### Elastic constant C12 and lattice parameter a of crystals of space group P4mm

Calculated values of the elastic constant C12 and lattice parameter a for 9 crystals of space group P4mm are collected in the table. The calculations used rev-vdW-DF2 in VASP. One column is not a calculated result: the mean atomic mass, which is fixed by the formula.

```
crystal,C12 (GPa),mean atomic mass (u),a (Å)
ZnSnO2,84.7,54.02,3.882
GeSnO2,97.0,55.83,3.724
Ni2SeS,41.0,57.10,3.739
Cu2SeS,27.0,59.53,3.720
PbTiO3,102.0,60.61,3.902
MgPbO2,86.7,65.88,3.955
BaSnO2,82.4,72.01,4.318
ZnPbO2,114.4,76.14,4.009
ZnSnTe2,70.7,109.82,5.456
```

Comparing the lattice parameter a with the elastic constant C12 does not reveal any clear pattern here. Grouping the crystals helps here: the 6 that contain oxygen have a mean elastic constant C12 of 94.5 GPa, the rest a mean of 46.2 GPa. ZnPbO2 has the highest elastic constant C12 in the table, 114.4 GPa, and Cu2SeS the lowest, 27.0 GPa.